# Computed values of band gap and volume per atom: crystals that contain calcium

For each of 9 crystals that contain calcium, the table gives band gap and volume per atom. The values come from calculations with r2SCAN, carried out in VASP.

```
crystal,structure,band gap (eV),volume per atom (Å³)
CaTiSO2,P4/mmm,1.2,14.8
Ca6SiSnO2,P4/mmm,0.1,21.7
CaCu2Sn2,I4/mmm,0.0,21.4
CaLi2SiO4,I-42m,6.2,10.2
CaCdSn2O6,R3,2.5,13.3
CaMnO2,Pmmm,1.2,12.4
Ca3Au,Pnma,0.0,33.1
Ca2AuO3,C2/m,0.0,13.9
CaHF,P-43m,4.2,13.4
```

The table shows a tendency for the band gap to be smaller in crystals whose volume per atom is larger. An exception is Ca6SiSnO2: its volume per atom is larger than that of Ca2AuO3 (21.7 Å³ against 13.9 Å³), but its band gap is larger (0.1 eV against 0.0 eV). Mean volume per atom: 14.4 Å³ for the 6 crystals that contain oxygen, 22.6 Å³ for the rest. CaLi2SiO4 has the smallest volume per atom in the table, at 10.2 Å³. The largest volume per atom, 33.1 Å³, is found for Ca3Au.